Calculations with r2SCAN in VASP give the Young's modulus and minimum optical phonon frequency shown here. The set holds 7 crystals with the cubic perovskite structure that contain fluorine.

| crystal | Young's modulus (GPa) | min. optical phonon at Γ (cm⁻¹) |
|---|---|---|
| RbCaF3 | 75.8 | 65.71 |
| KCaF3 | 72.1 | −39.34 |
| KMgF3 | 130.4 | 165.58 |
| CaTlF3 | 69.9 | −51.64 |
| CsCaF3 | 79.1 | 95.55 |
| CsCdF3 | 75.4 | 82.06 |
| KNiF3 | 109.5 | 139.64 |

Compare the two ends. KMgF3 shows the highest minimum optical phonon frequency, 165.58 cm⁻¹. CaTlF3 shows the lowest minimum optical phonon frequency, −51.64 cm⁻¹. There is a tendency here. Crystals with a higher minimum optical phonon frequency mostly show a higher Young's modulus too. One exception is CsCdF3 compared with RbCaF3. The minimum optical phonon frequency of CsCdF3 is higher (82.06 cm⁻¹ against 65.71 cm⁻¹). Its Young's modulus, 75.4 GPa, is still lower than the 75.8 GPa of RbCaF3. Consider the series KCaF3 −39.34 cm⁻¹, RbCaF3 65.71 cm⁻¹, CsCaF3 95.55 cm⁻¹. One element moves down a group, and the minimum optical phonon frequency increases each time.

Look at the signs in this table. A negative frequency here stands for an imaginary one. Imaginary frequencies mean the structure is not stable in this form.